Crystals that contain silicon: volume per atom, density and formation energy

For 12 crystals that contain silicon we calculated volume per atom, density and formation energy with LDA, using SIESTA 5.4.2, and collected the results in the table.

| crystal | volume per atom (Å³) | density (g/cm³) | formation energy (eV/atom) |
|---|---|---|---|
| SiC (NiAs type) | 8.27 | 4.0 | 0.4585 |
| Li4Cd2SiGeO8 (Pm) | 10.89 | 4.6 | -2.2572 |
| Ti5SiC6 (P31m) | 11.28 | 4.2 | -0.4543 |
| HfZn4SiO8 (I-4) | 11.86 | 6.0 | -2.3933 |
| CoNiRuSi6 (Imm2) | 13.21 | 5.4 | -0.4645 |
| Ni3IrSi8 (P4/mmm) | 13.34 | 6.2 | -0.4956 |
| Pt8Si3Ge (Pm) | 14.46 | 16.4 | -0.5841 |
| ZrPd2Si2 (I4/mmm) | 15.25 | 7.8 | -0.8701 |
| HfSi2 (Fddd) | 15.41 | 8.4 | -0.6212 |
| Zr2TaWSi4 (Pm) | 15.55 | 8.8 | -0.6021 |
| Si3GeO8 (P3m1) | 17.89 | 2.2 | -2.5756 |
| SiGe2P4 (P2_1/m) | 22.37 | 3.2 | 0.2304 |

For the volume per atom, the two ends of the table are SiC at 8.27 Å³ and SiGe2P4 at 22.37 Å³. The volumes per atom do not follow the formation energies in any recognisable pattern.